# Crystals that contain iodine: transverse speed of sound, shear modulus and volume per atom

The data cover 10 crystals that contain iodine. For each one the table gives the transverse speed of sound, shear modulus and volume per atom. We calculated them with PET-OMAD-S, using UPET 0.3.1.

| crystal | structure | transverse speed of sound (km/s) | shear modulus (GPa) | volume per atom (Å³) |
|---|---|---|---|---|
| CsAg2I3 | Cmcm | 0.998 | 5 | 38.8 |
| Cs3NaI4 | Pm-3m | 1.107 | 5 | 51.6 |
| Ca6As2PI3 | C2/m | 2.296 | 20 | 29.4 |
| NaCaI3 | Pnma | 1.090 | 5 | 38.0 |
| SrI2 | fluorite | 1.324 | 8 | 41.1 |
| RbK3I4 | Pm-3m | 1.248 | 5 | 44.4 |
| Cu2ICl | P-4m2 | 1.589 | 14 | 22.3 |
| Na4HI3 | Pm-3m | 1.746 | 10 | 30.3 |
| CuAg3I4 | P-43m | 1.109 | 7 | 31.8 |
| Sr4IBr7 | Cm | 1.208 | 6 | 37.6 |

Sorting by transverse speed of sound roughly sorts by shear modulus too. Crystals with a higher transverse speed of sound mostly have a higher shear modulus. RbK3I4 is an exception. Its transverse speed of sound is higher than that of CuAg3I4 (1.248 km/s against 1.109 km/s). Yet its shear modulus is lower: 5 GPa against 7 GPa.